This table contains band gaps of 8 crystals of space group Fd-3m that contain nitrogen. The values come from LDA calculations run in CP2K 2026.2. All structures were first relaxed with PBEsol and then used as input. Mean atomic masses are derived from the formulas, not from the calculations.

```
crystal	band gap (eV)	mean atomic mass (u)
Si3N4	3.237	20.04
ScAlN2	0.728	24.99
ScGaN2	1.287	35.67
Ge3N4	2.058	39.13
YScN2	0.000	40.47
Zr3N4	0.448	47.10
Zr2CN	0.000	52.12
Sn3N4	0.621	58.88
```

The band gap decreases steadily through the series Si3N4 3.237 eV, Ge3N4 2.058 eV, Sn3N4 0.621 eV, in which one element is replaced by the next heavier member of its group. The data show a tendency for band gap to decrease as mean atomic mass increases: entries with a higher mean atomic mass mostly have a smaller band gap. Sn3N4 and YScN2 do not follow this tendency. Sn3N4 has the higher mean atomic mass (58.88 u against 40.47 u), but its band gap is larger (0.621 eV against 0.000 eV).

Known tendency of LDA: band gaps below the measured ones.